The density, volume per atom and band gap of 11 crystals of four elements were computed at the rMS-RPBEl level with VASP. The table below collects the results. The mean atomic mass required no calculation. It was determined from the formula of each crystal.

| crystal | structure | mean atomic mass (u) | density (g/cm³) | volume per atom (Å³) | band gap (eV) |
|---|---|---|---|---|---|
| TaWMo2N4 | Amm2 | 76.6 | 12.316 | 10.3 | 0.00 |
| Ta2WMoN4 | Amm2 | 87.2 | 13.810 | 10.5 | 0.00 |
| TaRuPb2O6 | P4/mmm | 79.2 | 9.995 | 13.2 | 0.00 |
| Zr2HfTiO8 | C222 | 44.7 | 5.402 | 13.8 | 3.26 |
| ZrTiIrMo | F-43m | 106.8 | 10.771 | 16.5 | 0.00 |
| Zr3Al3Cu2Pt | P-62m | 75.2 | 7.336 | 17.0 | 0.00 |
| AlGa4P4N | R3m | 44.4 | 3.974 | 18.5 | 0.46 |
| Ca6SiSnO2 | P4/mmm | 41.9 | 3.076 | 22.6 | 0.19 |
| AlAgSeS | I2_12_12_1 | 61.5 | 4.375 | 23.3 | 1.87 |
| Mg2HfGeSe6 | R3 | 77.4 | 5.344 | 24.0 | 0.16 |
| In3AgAs2Se2 | P-4m2 | 95.0 | 5.440 | 29.0 | 0.00 |

As a tendency, the volume per atom was smaller for crystals with a higher density. In3AgAs2Se2 and AlGa4P4N did not follow this tendency. In3AgAs2Se2 had the higher density of the two (5.440 g/cm³ against 3.974 g/cm³), but its volume per atom of 29.0 Å³ was larger than the 18.5 Å³ of AlGa4P4N.

For In3AgAs2Se2 the volume per atom was larger than for AlGa4P4N, but the atoms were heavier on average (95.0 u against 44.4 u), and this made In3AgAs2Se2 the denser one. A further case was recorded for Zr3Al3Cu2Pt and Zr2HfTiO8: although the density of Zr3Al3Cu2Pt (7.336 g/cm³) was higher than that of Zr2HfTiO8 (5.402 g/cm³), the volume per atom of Zr3Al3Cu2Pt (17.0 Å³) was larger than that of Zr2HfTiO8 (13.8 Å³). Zr3Al3Cu2Pt had more room per atom than Zr2HfTiO8, yet it was denser. The reason was the mean atomic mass, which was 75.2 u for Zr3Al3Cu2Pt and 44.7 u for Zr2HfTiO8. The largest volume per atom was found for In3AgAs2Se2, at 29.0 Å³. The smallest volume per atom belonged to TaWMo2N4, at 10.3 Å³.